# Computed mean nearest-neighbour distance and band gap across a set of films that contain oxygen

Listed here are 6 films that contain oxygen together with their mean nearest-neighbour distance and band gap, which were obtained from HSE06 calculations in the unnamed code.

```
crystal           crystal structure    film  mean nearest-neighbour distance (Å)  band gap (eV)
Li3AlGa2O6(010)                  Cm   9.2 Å                                1.779           3.57
ThZrTiO6(010)                    Cm   3.9 Å                                1.912           5.45
RbReO4(001)                  I4_1/a  16.2 Å                                1.928           5.96
Mg2ZnCdO4(11-20)               P3m1   8.3 Å                                1.953           2.90
SnO2(101)                    rutile   8.0 Å                                2.017           2.28
SrSnO3(001)                    Pnma   8.6 Å                                2.101           2.85
```

The smallest mean nearest-neighbour distance is found for Li3AlGa2O6(010) (1.779 Å), the largest mean nearest-neighbour distance for SrSnO3(001) (2.101 Å). Crystals with a larger mean nearest-neighbour distance tend to have a smaller band gap. An exception is RbReO4(001): its mean nearest-neighbour distance (1.928 Å) is larger than that of Li3AlGa2O6(010) (1.779 Å), yet its band gap, 5.96 eV, is larger than that of Li3AlGa2O6(010) (3.57 eV).